## Results for barium-doped crystals that contain oxygen: change in volume per atom, distance to the site's neighbours and substitution energy

Listed below are 19 barium-doped crystals that contain oxygen together with their change in volume per atom, distance to the site's neighbours and substitution energy, as calculated with MACE-MPA-0 using MACE 0.3.16.

| crystal | crystal structure | defect | change in volume (%) | mean distance to neighbours (Å) | substitution energy (eV) |
|---|---|---|---|---|---|
| CsO2 | I4/mmm | Ba-doped, cell of 24 atoms | -3.70 | 2.84 | -2.5 |
| KNbO3 | P4mm | Ba-doped, cell of 40 atoms | -0.11 | 2.88 | -2.5 |
| RbNaH2O2 | Pm | Ba-doped, cell of 36 atoms | 0.69 | 3.09 | -2.3 |
| KCaCO3F | P-6m2 | Ba-doped, cell of 28 atoms | 2.62 | 2.81 | -2.1 |
| KPd2O3 | R-3m | Ba-doped, cell of 48 atoms | 0.20 | 2.72 | -1.8 |
| Rb3CuO2 | P2_1/c | Ba-doped, cell of 24 atoms | 0.97 | 2.63 | -1.2 |
| Sr4As2O | I4/mmm | Ba-doped, cell of 35 atoms | 0.67 | 3.15 | 0.0 |
| Sr2ZrTiO6 | I4/m | Ba-doped, cell of 30 atoms | 1.27 | 2.91 | 0.3 |
| SrCu2O2 | I4_1/amd | Ba-doped, cell of 30 atoms | 2.05 | 2.81 | 0.3 |
| SrTiO3 | cubic perovskite | Ba-doped, cell of 40 atoms | 0.87 | 2.83 | 0.4 |
| Sr2HfO4 | Pbam | Ba-doped, cell of 28 atoms | 1.86 | 2.70 | 0.8 |
| La2BiO2 | I4/mmm | Ba-doped, cell of 25 atoms | 3.90 | 2.60 | 1.6 |
| LaMg2TaO6 | R-3 | Ba-doped, cell of 40 atoms | 1.71 | 2.62 | 2.7 |
| LaTaO4 | Cmc2_1 | Ba-doped, cell of 24 atoms | 2.53 | 2.83 | 2.8 |
| La2O3 | P-3m1 | Ba-doped, cell of 30 atoms | 2.88 | 2.76 | 2.9 |
| La4Y2O9 | P3m1 | Ba-doped, cell of 45 atoms | 1.84 | 2.58 | 3.1 |
| LaYAl2O6 | R32 | Ba-doped, cell of 40 atoms | 2.11 | 2.60 | 3.4 |
| LaNbO4 | I4_1/a | Ba-doped, cell of 24 atoms | 4.60 | 2.71 | 3.4 |
| LiTaO3 | R3c | Ba-doped, cell of 40 atoms | 6.14 | 2.51 | 9.5 |

The table shows a tendency for the change in volume per atom to be larger in crystals whose substitution energy is higher. The trend does not hold for Ba-doped SrTiO3 and Ba-doped KCaCO3F. Although the substitution energy of Ba-doped SrTiO3 is higher, at 0.4 eV compared with -2.1 eV, its change in volume per atom is smaller: 0.87 % against 2.62 %.

The trend also fails for Ba-doped La4Y2O9 relative to Ba-doped La2BiO2. Although the substitution energy of Ba-doped La4Y2O9, at 3.1 eV, is higher than the 1.6 eV of Ba-doped La2BiO2, the change in volume per atom of Ba-doped La4Y2O9 is smaller, with 1.84 % compared with 3.90 %. Of the crystals in the table, 3 contain tantalum. Their mean substitution energy is 5.0 eV, against 0.2 eV for the others. The defects are neutral, and their energies refer to atoms exchanged with the pure elements.